The table lists density of states near the Fermi level, degree of spin polarisation near the Fermi level and maximum atomic spin moment for 6 crystals that contain selenium, all calculated with PBEsol in SIESTA. Before these runs the structures were relaxed with a different method, PBE+D3(BJ).

| crystal | structure | DOS within 0.2 eV of the Fermi level (states/eV per atom) | degree of spin polarisation (%) | max. spin moment of an atom (μB) |
|---|---|---|---|---|
| VSe2 | CdI2 type | 0.602 | 0.6 | 0.627 |
| VSn2Se4S2 | C2/m | 0.585 | 59.5 | 1.291 |
| VSnSe4 | P2/m | 0.560 | 48.0 | 1.040 |
| V2Se3S | P3m1 | 0.417 | 31.9 | 0.873 |
| ZrHfVSe6 | P3m1 | 0.332 | 60.3 | 1.435 |
| VSn2Se2S4 | P3m1 | 0.321 | 77.2 | 1.339 |

The highest density of states near the Fermi level in the table is that of VSe2 (0.602 states/eV per atom), the lowest that of VSn2Se2S4 (0.321 states/eV per atom). The degree of spin polarisation near the Fermi level broadly runs against the density of states near the Fermi level: a higher density of states near the Fermi level usually comes with a lower degree of spin polarisation near the Fermi level. Compare VSn2Se4S2 with V2Se3S: VSn2Se4S2 has the higher density of states near the Fermi level (0.585 states/eV per atom against 0.417 states/eV per atom) but the higher degree of spin polarisation near the Fermi level (59.5 % against 31.9 %).

Caution: some of these crystals exist only on paper, and the calculations cannot tell which of them can be made.